Surface energy, work function and mean nearest-neighbour distance for a set of films with (0001) faces

We start with a table of 13 films with (0001) faces. Its columns show the surface energy, work function and mean nearest-neighbour distance, each calculated with the unnamed plane-wave code at the PBEsol level.

| crystal | crystal structure | film | surface energy (J/m²) | work function (eV) | mean nearest-neighbour distance (Å) |
|---|---|---|---|---|---|
| InCu3O2(0001) | R-3m | 9.7 Å | 0.17 | 4.6 | 1.913 |
| Co(0001) | hcp | 17.9 Å | 2.54 | 5.2 | 2.413 |
| Li2AuP(0001) | P6_3/mmc | 7.7 Å | 0.45 | 1.8 | 2.492 |
| Fe3Sn(0001) | P6_3/mmc | 8.5 Å | 1.69 | 4.6 | 2.498 |
| MoSiSn(0001) | P3_212 | 9.3 Å | 1.44 | 4.4 | 2.557 |
| Ti(0001) | P6/mmm | 14.9 Å | 2.06 | 3.4 | 2.637 |
| BaMo3Se3(0001) | P6_3/m | 11.2 Å | 0.99 | 3.3 | 2.672 |
| Pd2Rh(0001) | CdI2 type | 20.2 Å | 1.69 | 5.2 | 2.692 |
| Ag(0001) | P6_3/mmc | 11.8 Å | 0.98 | 4.7 | 2.854 |
| MoPb2(0001) | P6_222 | 15.1 Å | 0.74 | 4.1 | 2.861 |
| HfSn2(0001) | P6_222 | 5.1 Å | 1.24 | 3.9 | 2.872 |
| ThCd3(0001) | P6_3/mmc | 4.9 Å | 1.03 | 4.0 | 3.043 |
| Lu(0001) | hcp | 16.1 Å | 1.29 | 3.4 | 3.314 |

The largest mean nearest-neighbour distance in this table is that of Lu(0001), 3.314 Å, while the smallest is that of InCu3O2(0001), 1.913 Å. If you compare the mean nearest-neighbour distance with the work function, you will not find any clear pattern here. Although Li2AuP(0001) and Fe3Sn(0001) are almost level in mean nearest-neighbour distance (2.492 Å against 2.498 Å), the work function of Li2AuP(0001) is 1.8 eV and that of Fe3Sn(0001) is 4.6 eV.